### Maximum shift of a host atom and maximum gap near the Fermi level for point defects in crystals that contain sulfur

15 point defects in crystals that contain sulfur, each with its maximum shift of a host atom and maximum gap near the Fermi level. The numbers come from my PBEsol calculations in VASP.

<table>
<tr><th>crystal</th><th>crystal structure</th><th>defect</th><th>max. shift of a host atom (Å)</th><th>max. gap near the Fermi level (eV)</th></tr>
<tr><td>CdPb2SeS2</td><td>P-3m1</td><td>Pb interstitial, cell of 25 atoms</td><td>2.30</td><td>0.37</td></tr>
<tr><td>InPS4</td><td>I-4</td><td>In-on-P antisite, cell of 30 atoms</td><td>0.45</td><td>1.79</td></tr>
<tr><td>MgZn3HgS5</td><td>R3m</td><td>Hg-on-Zn antisite (site 3 of 3), cell of 30 atoms</td><td>0.21</td><td>0.86</td></tr>
<tr><td>MgCdSeS</td><td>R3m</td><td>H interstitial, cell of 29 atoms</td><td>0.41</td><td>1.66</td></tr>
<tr><td>Ba2SO</td><td>R-3m</td><td>O interstitial, cell of 29 atoms</td><td>0.29</td><td>2.06</td></tr>
<tr><td>Mg6SeS5</td><td>P3m1</td><td>S interstitial, cell of 37 atoms</td><td>1.47</td><td>2.23</td></tr>
<tr><td>Mg3ZnTe2S2</td><td>Cmm2</td><td>S interstitial, cell of 33 atoms</td><td>1.91</td><td>1.66</td></tr>
<tr><td>Zn2Cd2SeS3</td><td>P3m1</td><td>Se vacancy, cell of 31 atoms</td><td>0.73</td><td>1.32</td></tr>
<tr><td>Zn2SeS</td><td>Cm</td><td>S vacancy (site 1 of 3), cell of 35 atoms</td><td>0.65</td><td>1.87</td></tr>
<tr><td>SrS2</td><td>I4/mcm</td><td>S interstitial, cell of 25 atoms</td><td>0.86</td><td>1.19</td></tr>
<tr><td>CdS</td><td>zinc blende</td><td>H interstitial, cell of 33 atoms</td><td>0.46</td><td>1.00</td></tr>
<tr><td>MgZn5Te2S4</td><td>P3m1</td><td>Zn vacancy (site 5 of 5), cell of 35 atoms</td><td>0.32</td><td>0.89</td></tr>
<tr><td>Y2Se2S</td><td>P-6m2</td><td>Y vacancy (6-fold site), −1% biaxial strain in the (0001) plane, cell of 34 atoms</td><td>0.60</td><td>0.84</td></tr>
<tr><td>Al2S3</td><td>R-3c</td><td>S interstitial, cell of 31 atoms</td><td>0.78</td><td>1.55</td></tr>
<tr><td>GeSnTeS</td><td>R3m</td><td>S-on-Te antisite, cell of 28 atoms</td><td>0.20</td><td>0.23</td></tr>
</table>

Sorting by maximum gap near the Fermi level gives no clear order in the maximum shift of a host atom. Of all entries, the S interstitial in Mg6SeS5 has the largest maximum gap near the Fermi level (2.23 eV) and the S-on-Te antisite in GeSnTeS the smallest (0.23 eV).